Below are 6 crystals of space group P4_222. For each, lattice parameter c and formation energy were computed with PBE in VASP.

| crystal | c (Å) | formation energy (eV/atom) |
|---|---|---|
| InAuO | 4.605 | -0.2652 |
| InAgO | 4.942 | -0.2909 |
| InCuO | 4.457 | -0.4402 |
| NaInO | 4.938 | -0.7638 |
| ScAuGe | 6.385 | -0.3121 |
| LiInO | 4.967 | -1.0039 |

No clear link between formation energy and lattice parameter c appears here. InAuO has the highest formation energy in the table, -0.2652 eV/atom. LiInO has the lowest formation energy, -1.0039 eV/atom. Replacing one element by the next in its group gives InCuO -0.4402 eV/atom, InAgO -0.2909 eV/atom, InAuO -0.2652 eV/atom. The formation energy increases each time.